## Calculated mean nearest-neighbour distance and formation energy of crystals that contain germanium

The table below lists the mean nearest-neighbour distance and formation energy of 20 crystals that contain germanium, all calculated with PBE in VASP.

```
crystal      structure  mean nearest-neighbour distance (Å)  formation energy (eV/atom)
Hf3GeSn2         P-6m2                                2.844                     -0.1652
Rb2PtGe2         P-3m1                                2.793                     -0.0882
Hf4Si3Ge          P2/m                                2.714                     -0.4561
HfPdGe          P4/nmm                                2.655                     -0.3247
ZrTi2Si2Ge        Cmmm                                2.627                     -0.4986
Cu3Ge             Pmmn                                2.609                     -0.0060
Co3PtSi3Ge          R3                                2.382                     -0.4113
Ni2Ru2Si3Ge         Pm                                2.367                     -0.5002
RuGeS           Pmn2_1                                2.355                     -0.4145
Ni6SiGeSn          P-6                                2.343                     -0.3173
Ni7PtSi3Ge          Pm                                2.323                     -0.4914
Hf3GeO8           P2/m                                2.010                     -3.0073
Ge4SnO5         I4/mmm                                1.995                     -0.8902
ZrGeO4            Cmmm                                1.964                     -2.4390
ZrHfGe2O6         Amm2                                1.960                     -2.3920
Hf2SiGeO8         Imm2                                1.877                     -2.7081
SiGeSn2O8           P1                                1.776                     -1.7436
Si2GeN4          I-42d                                1.768                     -0.6635
HfTiSiGeO8       I-4m2                                1.758                     -2.6846
HfSiGeO6            P2                                1.705                     -2.5703
```

As for the mean nearest-neighbour distance, the two ends of the range are marked by Hf3GeSn2 with 2.844 Å and by HfSiGeO6 with 1.705 Å. If you plot the mean nearest-neighbour distance against the formation energy, most points follow a rising trend, so a higher formation energy usually means a larger mean nearest-neighbour distance. Not every pair follows the trend. Compare Si2GeN4 and Hf3GeO8: the formation energy is -0.6635 eV/atom for Si2GeN4 and -3.0073 eV/atom for Hf3GeO8, while the mean nearest-neighbour distance is 1.768 Å and 2.010 Å, so here the mean nearest-neighbour distance is smaller for the crystal whose formation energy is higher.